Computed ionisation energy, surface energy and mean nearest-neighbour distance of films with (101) faces

In this experiment 19 films with (101) faces were calculated with r2SCAN in the unnamed code, and their ionisation energy, surface energy and mean nearest-neighbour distance are set out below.

```
crystal         crystal structure    film  ionisation energy (eV)  surface energy (J/m²)  mean nearest-neighbour distance (Å)
GeO2(101)                  rutile   9.7 Å                   7.667                  1.762                                 1.80
HfO2(101)                P4_2/nmc  11.7 Å                   7.045                  1.339                                 2.06
HfGeO4(101)                I4_1/a   4.4 Å                   7.314                  1.277                                 1.79
ZrO2(101)                P4_2/nmc   5.9 Å                   6.901                  1.207                                 2.08
GdNbO4(101)                I4_1/a   9.4 Å                   5.653                  1.179                                 1.94
Sr3Al2O6(101)              I4/mmm   7.4 Å                   4.740                  1.039                                 2.02
LaNbO4(101)                I4_1/a   9.7 Å                   5.520                  1.029                                 1.95
LaClO(101)                 P4/nmm  14.2 Å                   6.413                  0.977                                 2.57
LaZnPO(101)                P4/nmm  10.9 Å                   2.900                  0.885                                 2.35
Ba3Lu2O6(101)              I4/mmm   4.2 Å                   4.184                  0.744                                 2.23
CaWO4(101)                 I4_1/a   9.5 Å                   6.377                  0.696                                 1.87
TiO2(101)                I4_1/amd  14.0 Å                   7.742                  0.671                                 1.87
Mg4SiGe(101)               P4/mmm  14.5 Å                   3.330                  0.656                                 2.72
BaAlGeF(101)               P4/nmm   3.9 Å                   3.397                  0.651                                 2.52
SiO2(101)                P4_12_12   4.1 Å                   8.662                  0.612                                 1.63
SrAlGaSe4(101)             P4/nbm   9.6 Å                   5.960                  0.602                                 2.45
ScVO4(101)                 I4_1/a   4.4 Å                   7.650                  0.588                                 1.75
LiCuS(101)               P4_2/mmc   9.5 Å                   3.506                  0.325                                 2.34
BiVO4(101)                 I4_1/a   4.7 Å                   6.898                  0.297                                 1.77
```

Of the crystals in the table, GeO2(101) has the highest surface energy, at 1.762 J/m², and BiVO4(101) the lowest, at 0.297 J/m². Between ionisation energy and surface energy the table reveals no consistent trend.